## Transverse speed of sound, estimated Vickers hardness and elastic constant C33 of crystals that contain arsenic

For 15 crystals that contain arsenic, the transverse speed of sound, estimated Vickers hardness and elastic constant C33 were calculated with PET-OMat-S+D3(BJ) in UPET, and the results are collected below.

```
crystal             transverse speed of sound (km/s)  estimated Vickers hardness (GPa)  C33 (GPa)
Ga2AsP (P3m1)                                  3.017                               6.5      160.3
AlGa4InAs6 (R3)                                2.657                               5.4      136.2
In2AsP (R3m)                                   2.327                               4.2      110.0
AlGa4As3P2 (R3m)                               3.064                               6.4      147.7
In7Sb3As4 (R3m)                                1.863                               2.9       86.2
Ga4Sb2AsP (I-42m)                              2.623                               5.4       91.5
Al4Sb2AsP (I-42m)                              3.015                               5.2       97.8
Ga2InAs3 (P6_3mc)                              2.388                               4.6      132.4
In2SbAs (P3m1)                                 1.795                               2.7       84.3
Ga2AsP (R3m)                                   3.054                               6.7      151.3
In3As2P (P6_3mc)                               2.228                               4.0      110.5
Al5As2P3 (I-4m2)                               3.842                               6.6      119.8
InBAsP (R3m)                                   2.955                               6.6      201.9
In2BAs2P (I-4m2)                               2.493                               5.0      123.2
Al2InSbAs2 (I-4m2)                             2.559                               4.5       85.5
```

Crystals with a higher transverse speed of sound tend to have a higher estimated Vickers hardness as well. Not every pair fits, however. Compared with InBAsP, AlGa4As3P2 has the higher transverse speed of sound, 3.064 km/s against 2.955 km/s, and still its estimated Vickers hardness of 6.4 GPa is lower than the 6.6 GPa of InBAsP. The estimated Vickers hardness ranges from 2.7 GPa for In2SbAs up to 6.7 GPa for Ga2AsP (R3m).